Calculated maximum gap near the Fermi level and outward shift of the neighbours of tin vacancies in crystals that contain oxygen

This table brings together the maximum gap near the Fermi level and outward shift of the neighbours of 12 tin vacancies in crystals that contain oxygen. The numbers come from calculations with PBEsol in VASP.

```
crystal       crystal structure                                                                 defect  max. gap near the Fermi level (eV)  mean outward shift of neighbours (Å)
SnSiO4                     Cmmm  Sn vacancy, −1.5% biaxial strain in the (010) plane, cell of 23 atoms                                2.15                                 0.010
Si2SnO6                    C2/c                                           Sn vacancy, cell of 35 atoms                                3.05                                 0.038
Ca3SnO                    Pm-3m                                           Sn vacancy, cell of 34 atoms                                0.42                                 0.053
SnO2                       I4/m                                           Sn vacancy, cell of 35 atoms                                1.46                                 0.084
GeSn3O8                    Cmmm                             Sn vacancy (site 2 of 2), cell of 23 atoms                                1.15                                 0.099
ZnSnO3                      R32                                           Sn vacancy, cell of 39 atoms                                1.20                                 0.163
LiAlSn2O6                    R3                             Sn vacancy (site 1 of 2), cell of 39 atoms                                1.72                                 0.189
Mg2GeSnO6                    R3                                           Sn vacancy, cell of 39 atoms                                2.48                                 0.197
Mg2TiSnO6                    R3                                           Sn vacancy, cell of 39 atoms                                2.57                                 0.212
Al2SnPbO6                    R3                                           Sn vacancy, cell of 39 atoms                                0.72                                 0.221
CsRbSn2Pb2O7                 P3                             Sn vacancy (site 1 of 2), cell of 25 atoms                                1.46                                 0.308
Sn2SO3                     R-3m                             Sn vacancy (6-fold site), cell of 23 atoms                                1.84                                 0.367
```

Among these crystals, the Sn vacancy in Si2SnO6 has the largest maximum gap near the Fermi level, at 3.05 eV, while the Sn vacancy in Ca3SnO has the smallest maximum gap near the Fermi level, at 0.42 eV. In this table, the maximum gap near the Fermi level and the outward shift of the neighbours show no clear relation to each other.